In this example, VASP and r2SCAN+rVV10 were used to calculate the density, volume per atom and Drude plasma energy for 8 crystals of two elements, and the results are collected in the table below.

```json
[
  {"crystal": "VC", "structure": "rock salt", "density (g/cm³)": 5.89, "volume per atom (Å³)": 8.9, "Drude plasma energy (eV)": 6.34},
  {"crystal": "MgAg", "structure": "CsCl type", "density (g/cm³)": 6.18, "volume per atom (Å³)": 17.7, "Drude plasma energy (eV)": 8.66},
  {"crystal": "AlAg", "structure": "P4/mmm", "density (g/cm³)": 6.87, "volume per atom (Å³)": 16.3, "Drude plasma energy (eV)": 8.16},
  {"crystal": "NbC", "structure": "rock salt", "density (g/cm³)": 7.64, "volume per atom (Å³)": 11.4, "Drude plasma energy (eV)": 7.56},
  {"crystal": "AlRu", "structure": "CsCl type", "density (g/cm³)": 8.04, "volume per atom (Å³)": 13.2, "Drude plasma energy (eV)": 8.04},
  {"crystal": "AlRh", "structure": "CsCl type", "density (g/cm³)": 8.19, "volume per atom (Å³)": 13.2, "Drude plasma energy (eV)": 4.95},
  {"crystal": "AgAu", "structure": "P4/mmm", "density (g/cm³)": 14.79, "volume per atom (Å³)": 17.1, "Drude plasma energy (eV)": 8.74},
  {"crystal": "WMo", "structure": "CsCl type", "density (g/cm³)": 14.86, "volume per atom (Å³)": 15.6, "Drude plasma energy (eV)": 7.57}
]
```

As a general pattern, the volume per atom tends to be larger where the Drude plasma energy is higher. Some crystals may not follow it. Looking closely, NbC and AlRh do not fit the pattern. The Drude plasma energy is 7.56 eV for NbC and 4.95 eV for AlRh, while the volume per atom is 11.4 Å³ for NbC and 13.2 Å³ for AlRh, so the volume per atom of NbC is smaller. Splitting the table into two groups helps. Those that contain silver, 3 crystals in all, average 8.52 eV in Drude plasma energy, compared with 6.89 eV for the rest.